Volume per atom, density and band gap of crystals that contain bromine

The volume per atom, density and band gap of 13 crystals that contain bromine were computed at the PBEsol level with VASP. The table below collects the results. Unlike the other columns, the mean atomic mass was obtained from the formula alone.

```
crystal  structure  volume per atom (Å³)  density (g/cm³)  band gap (eV)  mean atomic mass (u)
TlBr     CsCl type                    30              7.9           1.59                142.14
AgBr     rock salt                    23              6.8           0.50                 93.89
ScBr     rock salt                    21              5.0           0.00                 62.43
KAg4Br      I4/mcm                    32              4.8           0.03                 91.75
HgPbBr6      Fm-3m                    42              4.4           0.00                110.90
RbBr     CsCl type                    34              4.1           4.04                 82.69
RbBr          Amm2                    35              3.9           3.95                 82.69
KSnBr5          P1                    36              3.7           1.32                 79.62
HCBr3         P6_3                    24              3.4           3.72                 50.55
KBr          P-3m1                    35              2.8           4.16                 59.50
RbBr      P6_3/mmc                    50              2.8           4.07                 82.69
KBr             P1                    36              2.7           4.27                 59.50
KBr         P6_3mc                    42              2.3           4.01                 59.50
```

Averaged over the 3 crystals that contain rubidium, the band gap was 4.02 eV. For the remaining crystals the mean was 1.96 eV. Density and band gap tended to move in opposite directions: where the density was higher, the band gap was mostly smaller. TlBr and HgPbBr6 did not follow this tendency. TlBr had the higher density of the two (7.9 g/cm³ against 4.4 g/cm³), but its band gap of 1.59 eV was larger than the 0.00 eV of HgPbBr6. Another exception was found for RbBr (CsCl type) and HCBr3. The density of RbBr (CsCl type), 4.1 g/cm³, was higher than that of HCBr3, 3.4 g/cm³, but the band gap of RbBr (CsCl type), 4.04 eV, was larger than that of HCBr3, 3.72 eV.